Crystals of space group P-4m2 that contain sulfur, with calculated density and lattice parameter a

The table listed the density and lattice parameter a of 16 crystals of space group P-4m2 that contain sulfur, calculated with LDA in CP2K.

| crystal | density (g/cm³) | a (Å) |
|---|---|---|
| ZrSO | 4.28 | 3.6979 |
| Zn6SeS5 | 4.55 | 3.7888 |
| MgMn3S4 | 3.36 | 3.8120 |
| Zn3HgS4 | 5.43 | 3.8218 |
| Zn2SeS | 4.97 | 3.8526 |
| InAgS2 | 5.12 | 3.9859 |
| Zn2TeS | 5.29 | 4.0179 |
| Mg2SeS | 2.75 | 4.0908 |
| Cd3HgS4 | 5.64 | 4.1119 |
| CdHgS2 | 6.37 | 4.1189 |
| ZrTiS4 | 4.03 | 4.2389 |
| HgPbS2 | 6.81 | 4.3014 |
| Cd2TeS | 5.56 | 4.3391 |
| Hg2TeS | 7.99 | 4.3572 |
| Ca2SO | 3.17 | 4.5302 |
| CsKMgS2 | 2.96 | 4.6051 |

Of the crystals listed, CsKMgS2 had the largest lattice parameter a, 4.6051 Å, and ZrSO had the smallest lattice parameter a, 3.6979 Å. In these data, the density did not follow the lattice parameter a in any recognisable way.